Listed here are 12 crystals of three elements together with their elastic constant C33 and bulk modulus, each value having been calculated at the SevenNet-l3i5 level in SevenNet 0.13.0.

| crystal | structure | C33 (GPa) | bulk modulus (GPa) |
|---|---|---|---|
| GePb2C | R3m | 56 | 42 |
| TiIn3O6 | R3 | 150 | 131 |
| MgAlSi | P4/nmm | 91 | 59 |
| V2SnC | P6_3/mmc | 205 | 157 |
| Ti2GaN | R3m | 279 | 152 |
| ZnBi2O6 | P4_2/mnm | 239 | 112 |
| Zr4GeO10 | R-3m | 296 | 228 |
| GaInSb2 | P-4m2 | 46 | 32 |
| Si2Ge3Sn | P3m1 | 111 | 66 |
| V2ZnAl | P4/mmm | 202 | 164 |
| Al4NiCu | P4/mmm | 138 | 110 |
| SiSnC2 | P6_3mc | 346 | 154 |

As a rule, those crystals whose elastic constant C33 is higher also have a bulk modulus that is higher. Not every crystal fits. Ti2GaN has a higher elastic constant C33 than V2ZnAl (279 GPa against 202 GPa), but a lower bulk modulus (152 GPa against 164 GPa). Of all the entries, Zr4GeO10 shows the highest bulk modulus (228 GPa) and GaInSb2 the lowest (32 GPa). For the 3 crystals that contain oxygen, the bulk modulus averages 157 GPa. The other crystals have a mean value of 104 GPa.